# Table of Drude plasma energy, electron mean free path at 300 K and transverse speed of sound for crystals of space group P-3m1

Below are the Drude plasma energy, electron mean free path at 300 K and transverse speed of sound of 7 crystals of space group P-3m1. All values were calculated with PBEsol in the unnamed code.

```
crystal,Drude plasma energy (eV),electron mean free path at 300 K (nm),transverse speed of sound (km/s)
Zr2VC3,3.705,2.35,5.22
Hf3C2N,5.471,16.37,3.89
Zr2TaC2N,5.870,6.61,4.50
TiNb2C3,6.183,5.22,5.52
TaNb2C3,7.174,4.25,4.69
CuPdSn2,7.289,12.48,1.98
CuAuSn2,7.814,13.51,1.77
```

The lowest transverse speed of sound in the table belonged to CuAuSn2 (1.77 km/s), the highest to TiNb2C3 (5.52 km/s). On the whole, the transverse speed of sound fell as the electron mean free path at 300 K rose, though not in every case. A counterexample was Hf3C2N compared with CuPdSn2. Its electron mean free path at 300 K of 16.37 nm exceeded the 12.48 nm of CuPdSn2, but its transverse speed of sound of 3.89 km/s was higher than the 1.98 km/s of CuPdSn2.